Computed elastic constant C44, Young's modulus, Poisson's ratio and maximum zone-centre phonon frequency without LO shift of crystals that contain molybdenum

The table lists 14 crystals that contain molybdenum. For each one it gives the elastic constant C44, Young's modulus, Poisson's ratio and maximum zone-centre phonon frequency without LO shift. All values were calculated with MACE-MPA-0 in MACE 0.3.16.

| crystal | C44 (GPa) | Young's modulus (GPa) | Poisson's ratio | max. phonon at Γ, no LO shift (cm⁻¹) |
|---|---|---|---|---|
| Ti2Nb2MoC5 (R-3m) | 213.57 | 446 | 0.25 | 682.4 |
| FeMoP2 (P-3m1) | 190.02 | 264 | 0.30 | 358.2 |
| Zr2Ti2MoC5 (R3m) | 186.11 | 406 | 0.24 | 649.0 |
| MnMoN2 (P-6m2) | 145.91 | 419 | 0.24 | 525.3 |
| WMoSi2Ge2 (P4mm) | 135.12 | 360 | 0.20 | 315.8 |
| TaMo2 (CdI2 type) | 132.68 | 268 | 0.35 | 218.7 |
| Ti3Al2MoN2 (P3m1) | 120.89 | 276 | 0.24 | 517.0 |
| TiMoCN (P4mm) | 99.78 | 358 | 0.30 | 628.6 |
| TiNiWMo (F-43m) | 80.63 | 172 | 0.37 | 213.6 |
| HfWMoC2 (R3m) | 80.20 | 268 | 0.33 | 592.9 |
| NbMo7 (Im-3m) | 80.03 | 288 | 0.34 | 251.9 |
| Ta2Mo2CN (I-4m2) | 72.45 | 200 | 0.35 | 454.3 |
| NbCo4Mo (F-43m) | 69.47 | 185 | 0.35 | 292.4 |
| TaIr2Mo5 (P-4m2) | 61.56 | 219 | 0.36 | 211.7 |

As a rule, the Young's modulus goes up with the maximum zone-centre phonon frequency without LO shift. It is a tendency, not a law. The tendency does not hold for HfWMoC2 and WMoSi2Ge2. With 592.9 cm⁻¹ against 315.8 cm⁻¹, HfWMoC2 has the higher maximum zone-centre phonon frequency without LO shift, but with 268 GPa against 360 GPa, its Young's modulus is lower. The 5 crystals that contain carbon have a mean maximum zone-centre phonon frequency without LO shift of 601.4 cm⁻¹. The others average 322.7 cm⁻¹.